**Calculated minimum optical phonon frequency, mean nearest-neighbour distance and Young's modulus for crystals of space group Amm2**

Here we report the minimum optical phonon frequency, mean nearest-neighbour distance and Young's modulus for 9 crystals of space group Amm2, all calculated with PET-OMAD-S using UPET.

| crystal | min. optical phonon at Γ (cm⁻¹) | mean nearest-neighbour distance (Å) | Young's modulus (GPa) |
|---|---|---|---|
| Ca2InSb | 58 | 3.092 | 49 |
| Ca2SnSb | 40 | 3.086 | 51 |
| Ca2AlSb | 95 | 2.985 | 58 |
| Ca2GaSb | 71 | 2.959 | 59 |
| RbNbS3 | 83 | 2.502 | 50 |
| TaVSi4 | 125 | 2.496 | 184 |
| Li2Nb3TeS6 | 45 | 2.472 | 59 |
| V2Ru3MoSi3 | 78 | 2.429 | 269 |
| LiB2C4 | 241 | 1.603 | 189 |

V2Ru3MoSi3 has the highest Young's modulus in the table, at 269 GPa, and Ca2InSb has the lowest, at 49 GPa. A larger mean nearest-neighbour distance generally goes with a lower Young's modulus in this table. The tendency does not hold for Ca2AlSb and RbNbS3. Although Ca2AlSb has a larger mean nearest-neighbour distance (2.985 Å, against 2.502 Å for RbNbS3), its Young's modulus of 58 GPa is higher than the 50 GPa of RbNbS3. The Young's modulus follows no steady trend as one element moves down its group: Ca2AlSb 58 GPa, Ca2GaSb 59 GPa, Ca2InSb 49 GPa. For the 4 crystals that contain calcium, the Young's modulus averages 54 GPa, compared with 150 GPa for the rest. The mean nearest-neighbour distance hardly separates Li2Nb3TeS6 (2.472 Å) from V2Ru3MoSi3 (2.429 Å), yet their Young's moduli differ clearly, at 59 GPa and 269 GPa.